Scope: 11 crystals of space group P4/mmm that contain rhenium. Quantities: mean nearest-neighbour distance and density. Method: PBEsol, run in Quantum ESPRESSO 7.5. Unlike the other columns, the mean atomic mass is fixed by the formula alone.

| crystal | mean nearest-neighbour distance (Å) | density (g/cm³) | mean atomic mass (u) |
|---|---|---|---|
| NiPt2Re | 2.68 | 19.180 | 158.77 |
| GaAuRe2 | 2.63 | 18.012 | 159.78 |
| ZnAgRe2 | 2.61 | 15.353 | 136.42 |
| Ti2FeRe | 2.61 | 10.250 | 84.45 |
| ReTcO6 | 1.86 | 6.024 | 47.40 |
| Re5Mo3 | 2.68 | 17.001 | 152.36 |
| CsGaRe2O6 | 1.99 | 8.434 | 67.10 |
| GaAgRe2 | 2.62 | 15.522 | 137.50 |
| ReMoO6 | 1.87 | 5.867 | 47.27 |
| InAgRe2 | 2.73 | 15.207 | 148.78 |
| AlAgRe2 | 2.63 | 14.351 | 126.82 |

The extremes of mean nearest-neighbour distance are 2.73 Å for InAgRe2 and 1.86 Å for ReTcO6. The mean atomic mass and the mean nearest-neighbour distance tend to rise together. Where the mean atomic mass is higher, the mean nearest-neighbour distance is mostly larger. Compare GaAuRe2 and InAgRe2. The mean atomic mass is 159.78 u for GaAuRe2 and 148.78 u for InAgRe2, and the mean nearest-neighbour distance is 2.63 Å for GaAuRe2 and 2.73 Å for InAgRe2. The crystal with the higher mean atomic mass thus has the smaller mean nearest-neighbour distance, against the tendency. The mean nearest-neighbour distance is not monotonic down the group in the series AlAgRe2 2.63 Å, GaAgRe2 2.62 Å, InAgRe2 2.73 Å.